For 14 crystals of the Cu3Au type, the mean nearest-neighbour distance and Fermi velocity were calculated with WC in Quantum ESPRESSO and collected in the table below.

| crystal | mean nearest-neighbour distance (Å) | mean Fermi velocity (×10⁵ m/s) |
|---|---|---|
| TiPt3 | 2.76 | 2.664 |
| AlPd3 | 2.73 | 3.492 |
| AlNi3 | 2.49 | 2.407 |
| TaPt3 | 2.80 | 2.546 |
| TaRu3 | 2.73 | 4.884 |
| Ni3Pt | 2.55 | 2.521 |
| FeCo3 | 2.47 | 3.208 |
| ScAl3 | 2.88 | 7.522 |
| Li3Au | 2.79 | 7.068 |
| TaRh3 | 2.73 | 5.321 |
| ScGa3 | 2.87 | 6.955 |
| YIn3 | 3.23 | 7.316 |
| ZrZn3 | 2.83 | 4.332 |
| AlFe3 | 2.55 | 2.930 |

The largest mean nearest-neighbour distance was calculated for YIn3, at 3.23 Å, and the smallest mean nearest-neighbour distance for FeCo3, at 2.47 Å. The table showed a tendency for crystals of larger mean nearest-neighbour distance to have a higher Fermi velocity. Not every crystal followed this tendency. TaPt3, with a mean nearest-neighbour distance of 2.80 Å, had a larger mean nearest-neighbour distance than AlPd3 (2.73 Å), yet its Fermi velocity of 2.546 ×10⁵ m/s was lower than the 3.492 ×10⁵ m/s of AlPd3. For TiPt3 the mean nearest-neighbour distance came to 2.76 Å and for TaRh3 to 2.73 Å, almost the same, yet the Fermi velocity was 2.664 ×10⁵ m/s for TiPt3 and 5.321 ×10⁵ m/s for TaRh3.